Summary of density, lattice parameter a and band gap for crystals of space group P-43m

Listed below are 7 crystals of space group P-43m together with their density, lattice parameter a and band gap. Each value comes from a calculation with optB88-vdW in SIESTA.

| crystal | density (g/cm³) | a (Å) | band gap (eV) |
|---|---|---|---|
| Be4SeS3 | 2.9 | 4.9292 | 2.8 |
| LiAg3Cl4 | 3.8 | 5.9024 | 2.1 |
| Mg3HgTe4 | 4.7 | 6.5395 | 1.3 |
| VCu3S4 | 3.9 | 5.4013 | 1.0 |
| VCu3Se4 | 5.3 | 5.6011 | 0.8 |
| CuAg3Cl4 | 4.3 | 5.8839 | 0.7 |
| Ga4PN3 | 5.2 | 4.8277 | 0.0 |

In most cases, a higher density goes together with a smaller band gap. Comparing Mg3HgTe4 with VCu3S4 shows an exception. The density of Mg3HgTe4 is higher (4.7 g/cm³ against 3.9 g/cm³), while its band gap is larger (1.3 eV against 1.0 eV). The band gap ranges from 0.0 eV for Ga4PN3 to 2.8 eV for Be4SeS3.